### Survey of formation energy, density and mean nearest-neighbour distance in crystals of space group P3m1 that contain carbon

Calculations with PBEsol in VASP gave the formation energy, density and mean nearest-neighbour distance of the 11 crystals of space group P3m1 that contain carbon shown below.

```
crystal,formation energy (eV/atom),density (g/cm³),mean nearest-neighbour distance (Å)
Ge2Sn9C,0.3231,5.741,2.59
W4MoAs4C,0.0836,12.953,2.45
Ta3Al2Mo3C4,-0.4389,10.236,2.25
Zr3Nb3C4,-0.5749,7.030,2.20
ZrNb5CN5,-1.2872,8.223,2.19
Ti3Ta2NbC6,-0.8194,8.861,2.18
Ta4SnPbC4,0.1984,11.103,2.17
Ti4Ge2SnC3,0.1054,5.018,2.11
Hf3V3C4,-0.5248,9.772,2.11
Ta2V2CN,-0.7672,11.270,2.07
NbSi7C8,-0.1590,3.710,1.90
```

The mean nearest-neighbour distance and the formation energy show no evident connection here. No crystal in the table exceeds the formation energy of Ge2Sn9C, which is 0.3231 eV/atom. None falls below that of ZrNb5CN5, which is -1.2872 eV/atom.

With almost equal mean nearest-neighbour distances, 2.20 Å for Zr3Nb3C4 and 2.19 Å for ZrNb5CN5, the two crystals still differ markedly in formation energy: -0.5749 eV/atom against -1.2872 eV/atom. Crystals that contain tin, 3 in number, show a mean formation energy of 0.2090 eV/atom, while the others show -0.5610 eV/atom. Some of these crystals exist only on paper. Calculations of this kind do not show which of them can be made.